**Crystals of four elements: calculated maximum zone-centre phonon frequency without LO shift and longitudinal speed of sound**

The following table summarises the maximum zone-centre phonon frequency without LO shift and longitudinal speed of sound obtained so far for 15 crystals of four elements. Every value comes from a calculation with PBEsol, run in Quantum ESPRESSO 7.5.

| crystal | max. phonon at Γ, no LO shift (cm⁻¹) | longitudinal speed of sound (km/s) |
|---|---|---|
| YSc2Al3N6 (C2/m) | 697 | 9.371 |
| Sc2Al3InN6 (P-3m1) | 736 | 9.142 |
| ScAlGaN3 (I4mm) | 711 | 9.105 |
| K2TaNbO6 (P4/mmm) | 824 | 7.857 |
| Zr2TiTaN4 (P4/mmm) | 572 | 7.655 |
| Al2BAsP2 (Imm2) | 689 | 7.552 |
| Li6BrClO2 (P4/mmm) | 566 | 6.352 |
| CaHfSO2 (P4/mmm) | 560 | 6.276 |
| YGaCu2O4 (P-3m1) | 737 | 5.721 |
| Mg2ZnCdSe4 (C2/m) | 259 | 4.612 |
| InCdSbS (R3m) | 268 | 3.678 |
| Li2Ag2BrCl3 (R3m) | 347 | 3.521 |
| NaLi2LaBi2 (P-3m1) | 335 | 3.422 |
| Cd2HgTeS2 (P3m1) | 283 | 3.410 |
| Cs2NaYCl6 (Fm-3m) | 283 | 3.330 |

The highest maximum zone-centre phonon frequency without LO shift in the table belongs to K2TaNbO6 (824 cm⁻¹), and the lowest to Mg2ZnCdSe4 (259 cm⁻¹). As the longitudinal speed of sound becomes higher, the maximum zone-centre phonon frequency without LO shift generally becomes higher as well, though a few crystals may depart from this pattern. Against this trend, Zr2TiTaN4 combines a higher longitudinal speed of sound than YGaCu2O4 (7.655 km/s versus 5.721 km/s) with a maximum zone-centre phonon frequency without LO shift that is lower (572 cm⁻¹ versus 737 cm⁻¹). For the rest of the table the mean maximum zone-centre phonon frequency without LO shift is 588 cm⁻¹, whereas for the 3 crystals that contain cadmium it is 270 cm⁻¹.